The table below lists the minimum optical phonon frequency and lattice parameter b of 14 crystals of space group Pnnm, calculated with PET-OMAD-S in UPET 0.3.1.

| crystal | min. optical phonon at Γ (cm⁻¹) | b (Å) |
|---|---|---|
| CaI2 | 29.7 | 7.47 |
| LiAgS2 | 50.2 | 6.58 |
| CaCl2 | 47.4 | 6.37 |
| CdCl2 | 52.6 | 6.33 |
| PtGe2 | 64.3 | 6.20 |
| FeTe2 | 102.6 | 6.19 |
| RuAs2 | 121.7 | 6.18 |
| MgCl2 | 47.4 | 6.02 |
| RuSe2 | 119.9 | 5.92 |
| FeAs2 | 117.2 | 5.92 |
| RuP2 | 165.2 | 5.87 |
| FeSe2 | 140.6 | 5.69 |
| SiC | 185.0 | 5.54 |
| FeS2 | 199.4 | 5.34 |

FeS2 has the highest minimum optical phonon frequency, 199.4 cm⁻¹, and CaI2 the lowest, 29.7 cm⁻¹. As a rule, the higher the minimum optical phonon frequency, the smaller the lattice parameter b, though not without exceptions.

One pair that goes against it is PtGe2 (minimum optical phonon frequency 64.3 cm⁻¹, lattice parameter b 6.20 Å) and MgCl2 (minimum optical phonon frequency 47.4 cm⁻¹, lattice parameter b 6.02 Å). PtGe2 has the higher minimum optical phonon frequency, yet its lattice parameter b is larger. The 3 crystals that contain chlorine have a mean minimum optical phonon frequency of 49.1 cm⁻¹, the others one of 117.8 cm⁻¹.